The table lists 13 crystals of space group I-4m2 with their formation energy and band gap, calculated with r2SCAN in VASP.

| crystal | formation energy (eV/atom) | band gap (eV) |
|---|---|---|
| KScF4 | -3.7112 | 6.5 |
| HfSi2GeO8 | -2.7515 | 2.2 |
| KLiMgTe2 | -1.2202 | 2.8 |
| TiMoN | -0.9243 | 0.0 |
| Al2GaIn2N5 | -0.7897 | 1.4 |
| Ti2Mo2CN | -0.6615 | 0.0 |
| Zn5Te4Se | -0.6095 | 1.6 |
| Cd2HgTe2Se | -0.4872 | 0.4 |
| SrScSi4 | -0.3450 | 0.0 |
| B3AsN2 | -0.2755 | 1.2 |
| PbBiSbTe4 | -0.1555 | 0.0 |
| AlIn2Sb2N | 0.0513 | 0.0 |
| TaSi | 0.1703 | 0.0 |

The formation energy of TaSi, 0.1703 eV/atom, is the highest formation energy in the table. At the other end stands KScF4 with -3.7112 eV/atom. Crystals with a higher formation energy mostly have a smaller band gap. Against the tendency, the band gap of B3AsN2 is larger than that of TiMoN (1.2 eV against 0.0 eV), although B3AsN2 has the higher formation energy (-0.2755 eV/atom against -0.9243 eV/atom).